Listed here are 10 crystals that contain oxygen together with their minimum direct gaps, as calculated in VASP at the SCAN level. These calculations start from structures that had already been relaxed with r2SCAN. No calculation is needed for the mean atomic mass, which is determined by the formula.

| crystal | structure | minimum direct gap (eV) | mean atomic mass (u) |
|---|---|---|---|
| TiPbSO2 | P4/mmm | 0.5 | 63.8 |
| ZnCd2O3 | P-3m1 | 0.5 | 56.4 |
| HfAg2PbO4 | P-6m2 | 0.7 | 83.2 |
| CsLaNb2O7 | P4/mmm | 2.3 | 51.8 |
| SrCaTi2O6 | P4/mmm | 2.4 | 31.9 |
| TaSbO5 | I4mm | 2.5 | 54.7 |
| La2Ti2O7 | Fd-3m | 3.2 | 44.1 |
| Ba2ZnWO6 | Fm-3m | 3.5 | 62.0 |
| SiO2 | rutile | 6.4 | 20.0 |
| Al2SiO5 | C2/c | 6.8 | 20.3 |

The mean atomic mass and the minimum direct gap tend to move in opposite directions across the table. Compare Ba2ZnWO6 and CsLaNb2O7: the minimum direct gap is larger for Ba2ZnWO6 (3.5 eV as opposed to 2.3 eV), yet the mean atomic mass of Ba2ZnWO6 is higher, at 62.0 u against 51.8 u.

Some of the crystals here exist only on paper, and calculations of this sort cannot show which of them can be made.